## Crystals that contain caesium: longitudinal speed of sound, mean nearest-neighbour distance and transverse speed of sound

Using PET-OMAD-S in UPET, the longitudinal speed of sound, mean nearest-neighbour distance and transverse speed of sound were calculated for 11 crystals that contain caesium, and these values make up the table below.

```
crystal	structure	longitudinal speed of sound (km/s)	mean nearest-neighbour distance (Å)	transverse speed of sound (km/s)
CsKPtC2	P2/m	3.486	2.16	1.79
CsRbCd8As6	P2/m	3.186	2.78	1.75
CsRb3H4	Pm-3m	2.539	3.02	1.64
CsCaIBr2	P4/mmm	2.896	3.10	1.58
CsKPdCl4	Imma	2.640	2.58	1.52
Cs3RbH4	Pm-3m	2.292	3.09	1.46
Cs5KS6	Amm2	2.699	2.74	1.41
CsMgBi	P4/nmm	2.357	3.28	1.40
Cs2AgBiI6	P4/mmm	2.425	3.18	1.30
CsBi2	cubic Laves	2.420	3.60	1.29
CsPbBrCl2	P4/mmm	2.685	3.07	1.29
```

The transverse speed of sound and the mean nearest-neighbour distance appear to be inversely linked, since a higher transverse speed of sound generally comes with a smaller mean nearest-neighbour distance in this set. CsCaIBr2 does not follow this trend, however: its transverse speed of sound is higher than that of Cs5KS6 (1.58 km/s against 1.41 km/s), yet its mean nearest-neighbour distance, 3.10 Å, is larger than the 2.74 Å of Cs5KS6. If the table is split into the 3 crystals that contain bismuth and the others, the mean transverse speed of sound is 1.33 km/s for the first group and 1.55 km/s for the second.